The table lists the Poisson's ratio, Young's modulus and elastic constant C33 of 12 crystals of three elements. All values were calculated with PET-OMAD-S in UPET.

<table>
<tr><th>crystal</th><th>Poisson's ratio</th><th>Young's modulus (GPa)</th><th>C33 (GPa)</th></tr>
<tr><td>Li2CuSb (P6_3/mmc)</td><td>0.2309</td><td>72.43</td><td>73</td></tr>
<tr><td>Ga2In5Sb7 (R3m)</td><td>0.2842</td><td>54.78</td><td>80</td></tr>
<tr><td>Zn4Se3S (P-4m2)</td><td>0.3024</td><td>77.27</td><td>90</td></tr>
<tr><td>SrAg2Ge2 (I4/mmm)</td><td>0.2895</td><td>85.22</td><td>108</td></tr>
<tr><td>Zn3CdSe4 (P3m1)</td><td>0.3225</td><td>61.42</td><td>113</td></tr>
<tr><td>MgZn2S3 (P3m1)</td><td>0.3307</td><td>68.92</td><td>122</td></tr>
<tr><td>MgGa2P2 (P6_3/mmc)</td><td>0.2556</td><td>102.28</td><td>131</td></tr>
<tr><td>YSc3P4 (R-3m)</td><td>0.2213</td><td>152.27</td><td>153</td></tr>
<tr><td>VPO4 (I4_1/a)</td><td>0.3438</td><td>188.52</td><td>263</td></tr>
<tr><td>ScInN2 (I4_1/amd)</td><td>0.2475</td><td>271.25</td><td>312</td></tr>
<tr><td>TiWSi2 (P-6m2)</td><td>0.3176</td><td>191.28</td><td>314</td></tr>
<tr><td>Sc4AlN5 (R-3m)</td><td>0.2029</td><td>371.81</td><td>437</td></tr>
</table>

The elastic constant C33 and the Young's modulus mostly rise together. A crystal with a higher elastic constant C33 usually has a higher Young's modulus. The trend has exceptions. One is Zn3CdSe4. Its elastic constant C33 is 113 GPa, above the 73 GPa of Li2CuSb. But its Young's modulus, 61.42 GPa, is lower than the 72.43 GPa of Li2CuSb. Compare MgZn2S3 and Zn4Se3S as well. The elastic constant C33 is 122 GPa for MgZn2S3 and 90 GPa for Zn4Se3S. The higher elastic constant C33 thus belongs to MgZn2S3. Even so, the Young's modulus of MgZn2S3 (68.92 GPa) is lower than that of Zn4Se3S (77.27 GPa). Of all the crystals, Sc4AlN5 has the highest Young's modulus. It is 371.81 GPa. At the other end stands Ga2In5Sb7, with 54.78 GPa.